### Films that contain copper, calculated band gap and ionisation energy

Calculated values of band gap and ionisation energy for 19 films that contain copper follow. Method: PBEsol. Program: Quantum ESPRESSO.

```
crystal          crystal structure                     film  band gap (eV)  ionisation energy (eV)
AlCuSe2(110)                 I-42d                    3.9 Å            2.5                    5.84
La2YCu3O6(110)                C2/m                   10.8 Å            2.3                    3.87
ScAlCu2O4(010)                C2/m                    6.1 Å            2.0                    4.53
CuI(10-10)                wurtzite                    3.6 Å            1.8                    4.62
ZrCu2WO6(11-20)                R-3                    5.2 Å            1.7                    5.65
AlCuO2(11-20)             P6_3/mmc                    4.3 Å            1.3                    4.60
InCuTeS(11-20)                 R3m                    4.2 Å            1.1                    5.09
CuBS2(110)                   I-42d                    5.3 Å            1.1                    5.65
Cu2BrCl(010)                Pmc2_1                   13.2 Å            1.0                    5.20
AlGaCu2O4(001)                Pnnm                    7.3 Å            1.0                    4.72
GaCuS2(11-20)                 P3m1                    5.6 Å            0.9                    5.32
CuAsS(010)                    Pnma                    5.6 Å            0.9                    4.96
CsCuO(100)                    Cmcm                    8.9 Å            0.7                    2.40
Sr2CuO3(010)                  Immm                    7.8 Å            0.7                    3.60
Na3Cu2F5(110)               I4/mmm                    9.5 Å            0.6                    4.03
Li3CuHN(001)                     –  10 Å, Cu at the surface            0.6                    4.62
TlCuSe2(110)                 I-42d                    4.1 Å            0.2                    4.87
AlIn2Cu3O6(100)               C2/m                   21.1 Å            0.2                    5.70
Cu2GeSe3(010)                   Cc                   11.7 Å            0.2                    4.92
```

The ionisation energy ranges from 2.40 eV for CsCuO(100) to 5.84 eV for AlCuSe2(110). The band gap shows no clear dependence on the ionisation energy in these data. Similar ionisation energy does not imply similar band gap: ScAlCu2O4(010) and Li3CuHN(001) have 4.53 eV and 4.62 eV but 2.0 eV and 0.6 eV.